**Films that contain silicon: computed density of states near the Fermi level and work function**

Below you find the density of states near the Fermi level and work function for 6 films that contain silicon. The numbers are calculated values. We used vdW-DF-C09 in SIESTA. Before these calculations, the structures had been relaxed with r2SCAN.

| crystal | crystal structure | film | DOS within 0.2 eV of the Fermi level (states/eV per atom) | work function (eV) |
|---|---|---|---|---|
| CoNi2Si6(100) | Immm | 7.6 Å | 0.279 | 4.91 |
| Si2GeSnC2(010) | Cm | 5.1 Å | 0.401 | 4.94 |
| ZrTiSi4(001) | P2/c | 6.4 Å | 0.490 | 4.09 |
| NbSi2(0001) | P6_422 | 8.8 Å | 0.771 | 3.95 |
| TiSi(100) | Pnma | 9.7 Å | 0.558 | 2.80 |
| IrSi2(111) | fluorite | 16.4 Å | 0.421 | 5.05 |

- The largest work function belongs to IrSi2(111) (5.05 eV). The smallest work function belongs to TiSi(100) (2.80 eV).
- Crystals with a higher density of states near the Fermi level tend to have a smaller work function.
- The tendency does not always hold. For IrSi2(111) the density of states near the Fermi level is 0.421 states/eV per atom, for CoNi2Si6(100) it is 0.279 states/eV per atom. The work function of IrSi2(111) is 5.05 eV, which is larger than the 4.91 eV of CoNi2Si6(100).